For 17 crystals that contain tantalum, the densities of states near the Fermi level were calculated with r2SCAN, using GPAW 26.7.0, and are listed below. The geometries had been relaxed with PBEsol before the present calculations. The calculations do not determine the mean atomic mass, which the formula gives.

```
crystal	structure	mean atomic mass (u)	DOS within 0.2 eV of the Fermi level (states/eV per atom)
TaC	P3m1	96.5	0.69
TaCo7	P4/mmm	74.2	0.69
TaMo3CN3	P3m1	65.4	0.55
TaRh6W	P4/mmm	122.8	0.54
Ta2GeSn	P3m1	138.3	0.42
TaWMo2	Cmm2	139.2	0.40
TaN	rock salt	97.5	0.40
TaGe2	P6_222	108.7	0.34
TaNbC2	P4/mmm	74.5	0.32
TaNbCN	R3m	75.0	0.27
HfTaC2	R-3m	95.9	0.26
Ta2C	CdI2 type	124.6	0.22
TaWSi2Ge2	P4/mmm	94.4	0.22
TaCo2Cu	P4/mmm	90.6	0.16
TaAlGa2	I-4m2	86.8	0.13
Ta2AsP	Imm2	116.9	0.12
Ta2NbN3	P-62m	82.8	0.11
```

No consistent trend connects the density of states near the Fermi level with the mean atomic mass here. TaMo3CN3 and TaRh6W have nearly the same density of states near the Fermi level (0.55 states/eV per atom and 0.54 states/eV per atom) but clearly different mean atomic masses (65.4 u and 122.8 u).